# Computed density, formation energy and mean nearest-neighbour distance of crystals that contain germanium

The density, formation energy and mean nearest-neighbour distance in the following table are calculated values. They were obtained with SevenNet-0 in SevenNet 0.13.0 for 17 crystals that contain germanium. The mean atomic mass in the table is not a result of the calculations. It follows directly from the chemical formula.

```
crystal            density (g/cm³)  formation energy (eV/atom)  mean nearest-neighbour distance (Å)  mean atomic mass (u)
SiGeO4 (P-3m1)                2.38                       -2.16                               1.6560                  27.5
Si2GeSnO8 (C2)                3.19                       -2.16                               1.6726                  31.3
Y2SiGeO7 (Pm)                 4.28                       -2.94                               1.7871                  35.5
HfSi2GeO8 (Pm)                6.31                       -2.53                               1.8480                  36.3
Hf3GeO8 (C2)                  3.65                       -2.91                               1.8625                  61.3
ZrGe3O8 (Pmmm)                5.65                       -2.00                               1.9277                  36.4
HfGeO4 (Cmmm)                 7.79                       -2.56                               1.9511                  52.5
GeSnO4 (Pmmm)                 6.28                       -1.60                               1.9732                  42.6
Hf2GeO6 (P-3m1)               9.32                       -2.68                               2.0941                  58.4
GeS2 (I-42d)                  3.02                       -0.32                               2.2512                  45.6
Si6Ge3Sn2C (Cm)               4.20                        0.21                               2.2926                  53.0
HfGeSO2 (P4/mmm)              6.25                       -1.71                               2.3017                  63.0
SiGe5P8 (Pm)                  3.27                        0.10                               2.3221                  45.6
Ge2Sn2Pb3C3 (R3m)             7.74                        0.92                               2.4030                 104.0
Ge3Sn (R3m)                   5.19                        0.04                               2.5531                  84.1
V6GePb (P-6m2)                8.10                        0.06                               2.6065                  73.2
Ba3Cd3SiGe2 (R32)             5.41                       -0.48                               3.0126                 102.5
```

On the whole, the mean atomic mass rises with the mean nearest-neighbour distance: where the mean nearest-neighbour distance is larger, the mean atomic mass is mostly higher too. GeS2 and Hf3GeO8 go against this tendency. The mean nearest-neighbour distance is 2.2512 Å for GeS2 and 1.8625 Å for Hf3GeO8, so it is larger for GeS2, but the mean atomic mass of GeS2 is lower: 45.6 u compared with 61.3 u. SiGe5P8 is another exception. Its mean nearest-neighbour distance of 2.3221 Å is larger than the value of 2.0941 Å for Hf2GeO6, yet its mean atomic mass, 45.6 u, is lower than that of Hf2GeO6 (58.4 u).